## Data on crystals that contain scandium: band gap and formation energy

Listed here are 8 crystals that contain scandium with their band gap and formation energy. All values were calculated with PBE in VASP 6.6.1.

```
crystal      structure  band gap (eV)  formation energy (eV/atom)
YSc4GaIn2N8       Immm           0.00                      -1.012
Sc2GaBi3         P-6m2           0.00                      -0.308
YScO3           I4/mcm           2.99                      -3.357
Sc2AlGaP4       P4/mmm           0.00                      -0.751
LuSc2Al3O9        Cmmm           1.59                      -2.957
YSc3AlGaN6          C2           1.00                      -1.328
ScNi6AsP3        P-6m2           0.00                      -0.619
Sc2Sn2Te4Se         Cm           0.59                      -0.806
```

Split by whether they contain gallium, the crystals give mean values of band gap of 0.25 eV for the 4 that do and 1.29 eV for those that do not. There is a tendency for the band gap to be smaller where the formation energy is higher. One case against the tendency: Sc2Sn2Te4Se, with a higher formation energy than YSc4GaIn2N8 (-0.806 eV/atom against -1.012 eV/atom), has a band gap of 0.59 eV, which is larger than the 0.00 eV of YSc4GaIn2N8.